Table of formation energy and volume per atom for crystals that contain bismuth

Below are the formation energy and volume per atom of 13 crystals that contain bismuth. They were calculated, not measured. The method was PBE, and the program was the unnamed code. The mean atomic mass depends only on the formula. It is not an output of the calculations.

| crystal | formation energy (eV/atom) | mean atomic mass (u) | volume per atom (Å³) |
|---|---|---|---|
| GaBi (P4/nmm) | 0.043 | 139.35 | 27.57 |
| RhBi (NiAs type) | −0.148 | 155.94 | 21.60 |
| PdPtSnBi (P3m1) | −0.396 | 157.30 | 22.13 |
| Sr2SnBiP2 (P4mm) | −0.704 | 94.15 | 30.01 |
| La4BiSb (Cmmm) | −0.831 | 147.73 | 33.71 |
| Y4Bi3Sb (Pm-3m) | −0.984 | 138.04 | 31.25 |
| NaBiO2 (P6_3/mmc) | −1.097 | 65.99 | 19.46 |
| NaBiO2 (P4mm) | −1.194 | 65.99 | 16.90 |
| Ba3Ca3GaBiO2 (P-4m2) | −1.366 | 84.29 | 27.63 |
| Ba2VBiO6 (P4/mmm) | −2.169 | 63.06 | 15.24 |
| Ba2TaBiO6 (P4/mmm) | −2.368 | 76.06 | 16.27 |
| GdV2BiO8 (I-4m2) | −2.497 | 49.68 | 14.42 |
| La2BiClF2 (P4mm) | −2.594 | 93.37 | 23.23 |

The volume per atom and the mean atomic mass tend to rise together. This holds for most, though not necessarily all, entries. An exception appears with Sr2SnBiP2 and RhBi. With 30.01 Å³, Sr2SnBiP2 has the larger volume per atom, while RhBi has 21.60 Å³. The mean atomic mass of Sr2SnBiP2, 94.15 u, is lower than the 155.94 u of RhBi.

Volumes from PBE tend to be slightly larger than measured ones. The densities come out slightly too low as a result.